This table covers 8 crystals that contain nitrogen. Its columns give the formation energy and elastic constant C11, computed with MACE-MPA-0 using MACE 0.3.16.

```
crystal,formation energy (eV/atom),C11 (GPa)
HfTi6C2N5 (R3m),-1.53,490
Zr2Hf2CN3 (P3m1),-1.51,466
ZrTi3CrN5 (I4mm),-1.46,423
Nb2CrN3 (I4/mmm),-0.75,353
VMnN (I-4m2),-0.61,314
MgTiN2 (P3m1),-1.25,214
Au3N (ReO3 type),0.80,108
ScAlFe4N2 (P-6m2),-0.03,52
```

Au3N has the highest formation energy here, 0.80 eV/atom. HfTi6C2N5 has the lowest, -1.53 eV/atom. Now compare the formation energy with the elastic constant C11. Crystals whose formation energy is higher mostly have a lower elastic constant C11. This is a tendency, not a strict rule. Nb2CrN3 and MgTiN2 break the pattern. The formation energy of Nb2CrN3 is higher: -0.75 eV/atom against -1.25 eV/atom. But its elastic constant C11 is higher: 353 GPa against 214 GPa. 3 of the crystals contain titanium. Their average formation energy comes to -1.41 eV/atom. The other crystals average -0.42 eV/atom.